# Results for crystals with the zinc-blende structure: density and volume per atom

We calculated density and volume per atom for 9 crystals with the zinc-blende structure with PBEsol in VASP, and the results are collected in the table below. Mean atomic mass is listed for reference only. It comes from the formula, not from the calculations.

| crystal | density (g/cm³) | mean atomic mass (u) | volume per atom (Å³) |
|---|---|---|---|
| PdSe | 6.99 | 92.7 | 22.0 |
| CuTe | 6.53 | 95.6 | 24.3 |
| PdSb | 7.32 | 114.1 | 25.9 |
| ZrSi | 3.64 | 59.7 | 27.2 |
| AuBr | 8.12 | 138.4 | 28.3 |
| TlAs | 7.64 | 139.7 | 30.4 |
| AuI | 8.32 | 161.9 | 32.3 |
| NaAs | 2.41 | 49.0 | 33.7 |
| NaBr | 2.46 | 51.4 | 34.7 |

The largest volume per atom in the table belongs to NaBr, at 34.7 Å³, and the smallest to PdSe, at 22.0 Å³. There is no obvious pattern connecting density with volume per atom in the table. Density follows directly from two numbers, the mean atomic mass and the volume per atom. Mass in u divided by volume in Å³, times 1.6605, gives g/cm³.